13 crystals of space group I4/mmm that contain nitrogen were calculated with r2SCAN in GPAW. The table gives their mean nearest-neighbour distance, density and band gap. Unlike the other columns, mean atomic mass follows directly from the formula.

```
crystal    mean nearest-neighbour distance (Å)  mean atomic mass (u)  density (g/cm³)  band gap (eV)
Li2CN2                                   1.564                  10.8            1.521           4.05
Li2GeN2                                  1.855                  22.9            2.575           1.43
Li2SiN2                                  1.791                  14.0            1.663           1.14
Sr2ZnN2                                  2.114                  53.7            4.686           1.13
Ba2BeN2                                  2.015                  62.3            4.996           1.08
Sc2InN3                                  2.230                  41.1            5.777           0.92
Ba2ZnN2                                  2.152                  73.6            5.384           0.68
Sr2CaN2                                  2.457                  48.7            3.611           0.00
ZrTi2CN2                                 2.120                  37.8            5.834           0.00
Ta2Nb2CN3                                2.188                  75.2           11.562           0.00
Hf4CN3                                   2.261                  96.0           13.446           0.00
Ba2CaN2                                  2.475                  68.6            4.345           0.00
KN2                                      1.676                  22.4            2.055           0.00
```

As a rule, the entries with larger band gaps show smaller mean nearest-neighbour distances. Compare Sc2InN3 with KN2: band gap 0.92 eV and 0.00 eV, mean nearest-neighbour distance 2.230 Å and 1.676 Å. Here the larger band gap comes with the larger mean nearest-neighbour distance. Mean band gap: 2.21 eV for the 3 entries that contain lithium, 0.38 eV for the rest. Li2CN2 4.05 eV, Li2SiN2 1.14 eV, Li2GeN2 1.43 eV. The band gap does not change in one direction down the group.